For 9 crystals of space group R-3 I ran PBEsol calculations in VASP. The table shows the resulting maximum atomic spin moment and mean nearest-neighbour distance.

```
crystal,max. spin moment of an atom (μB),mean nearest-neighbour distance (Å)
LiMnCl3,4.4,2.470
Nd2AlGaO6,2.8,1.989
TiCoO3,2.5,1.904
La2CrNiO6,2.1,2.016
NbCo10Mo,1.1,2.441
Li8VO6,1.0,1.911
AlRuBi2O6,0.7,2.020
La2TiInO6,0.7,2.100
CrMo2N3,0.4,2.070
```

The maximum atomic spin moment ranges from 0.4 μB for CrMo2N3 up to 4.4 μB for LiMnCl3. In this set, the mean nearest-neighbour distance and the maximum atomic spin moment don't seem to be connected in any obvious way.